**A table of ionisation energy and electron affinity for films with (110) faces**

This table shows the ionisation energy and electron affinity of 13 films with (110) faces. None of the values is measured: all were calculated in GPAW with HSE06@PBE. These calculations start from structures that had been relaxed with PBEsol, not with the method used for the values themselves.

```
crystal,crystal structure,film,ionisation energy (eV),electron affinity (eV)
ZnTe(110),zinc blende,19.3 Å,5.601,3.1
GeS2(110),I-42d,7.9 Å,7.376,4.3
CsTlICl(110),P4mm,17.1 Å,5.268,1.9
In2AsP(110),I-42d,8.5 Å,5.390,3.7
MgF2(110),rutile,6.5 Å,10.974,2.7
BP(110),–,"10 Å, P at the surface",6.017,4.7
Cs2SnCl6(110),Fm-3m,3.7 Å,8.041,3.5
AlSb(110),zinc blende,8.7 Å,5.165,3.9
SnS(110),Pnma,9.4 Å,5.292,4.2
LiCl(110),rock salt,5.4 Å,7.330,1.5
Ge2N2O(110),Cmc2_1,14.8 Å,7.545,4.1
C(110),diamond,"22.7 Å, H-capped",3.492,0.8
InP(110),zinc blende,12.5 Å,5.579,3.8
```

The electron affinity ranges from 0.8 eV for C(110) to 4.7 eV for BP(110). The ionisation energy and the electron affinity seem to vary independently of each other in this table.